# Computed minimum direct gap and effective electron mass in crystals of four elements

The values in this table were calculated, not taken from elsewhere: minimum direct gap and effective electron mass for 9 crystals of four elements, from BLYP runs in SIESTA. Before these runs, the structures had already been relaxed with r2SCAN. I took the mean atomic mass directly from the formula, as it did not come out of the calculations.

| crystal | structure | mean atomic mass (u) | minimum direct gap (eV) | electron mass (mₑ) |
|---|---|---|---|---|
| BaCd2AsP | P4mm | 93.61 | 0.6 | 0.21 |
| Pb5Te2SeS2 | I4mm | 143.43 | 0.7 | 1.06 |
| MgZn3CdSe5 | Imm2 | 72.77 | 1.4 | 0.11 |
| SrAgSCl | P4/nmm | 65.75 | 1.4 | 0.29 |
| SrAgSBr | P4/nmm | 76.86 | 1.4 | 0.34 |
| HfSi2SnO8 | Imm2 | 40.11 | 2.9 | 0.35 |
| ZrHfSi2O8 | Imm2 | 37.82 | 3.0 | 1.25 |
| Zr2SiGeO8 | Cm | 34.26 | 3.6 | 1.18 |
| BaHfSi3O9 | P-6c2 | 38.86 | 5.1 | 0.62 |

There was a general tendency for a larger minimum direct gap to go with a lower mean atomic mass. One exception was Pb5Te2SeS2: its minimum direct gap was larger than that of BaCd2AsP (0.7 eV against 0.6 eV), yet its mean atomic mass was higher (143.43 u against 93.61 u). The 4 crystals that contain silicon had a mean minimum direct gap of 3.6 eV, against 1.1 eV for the rest. These results said nothing about whether each crystal can actually be made. Some of them exist only on paper.